**Films that contain molybdenum: density of states near the Fermi level and work function**

We calculated the density of states near the Fermi level and work function of 15 films that contain molybdenum. The method was PBE, and the runs were done in Quantum ESPRESSO 7.5. The geometries were fixed in advance. They had been relaxed with PBEsol.

```
crystal,crystal structure,film,DOS within 0.2 eV of the Fermi level (states/eV per atom),work function (eV)
CoPt2Mo(110),–,"8 Å, Mo at the surface",0.97,4.9
Mn2CrMoAs4(010),–,"12 Å, Mo at the surface",0.76,3.6
Ta3W5Mo2(100),–,"8 Å, Mo at the surface",1.21,4.0
MoSi2(001),I4/mmm,15.6 Å,0.25,4.5
TiNbMo2(010),Imm2,6.6 Å,1.32,4.5
MoC(110),zinc blende,11.5 Å,0.54,4.8
VMoN2(10-10),P-3m1,4.8 Å,0.53,4.6
MoP2(010),Cmc2_1,22.3 Å,0.21,4.8
Fe3Ni2Mo3(111),–,"8 Å, Mo at the surface",1.13,5.2
Ti3Mo2N5(11-20),–,"7 Å, Mo at the surface",0.67,4.3
NbMo2(010),Fmmm,11.3 Å,0.73,4.5
MoB(001),Cmcm,7.7 Å,0.67,4.3
MoP(11-20),WC type,8.0 Å,0.93,4.5
WMo2(001),Fmmm,20.0 Å,0.72,4.5
NbMoN2(11-20),P-6m2,8.8 Å,0.37,4.1
```

The work function and the density of states near the Fermi level do not track each other here. Knowing one tells you little about the other. TiNbMo2(010) has the highest density of states near the Fermi level here, 1.32 states/eV per atom. MoP2(010) has the lowest, 0.21 states/eV per atom.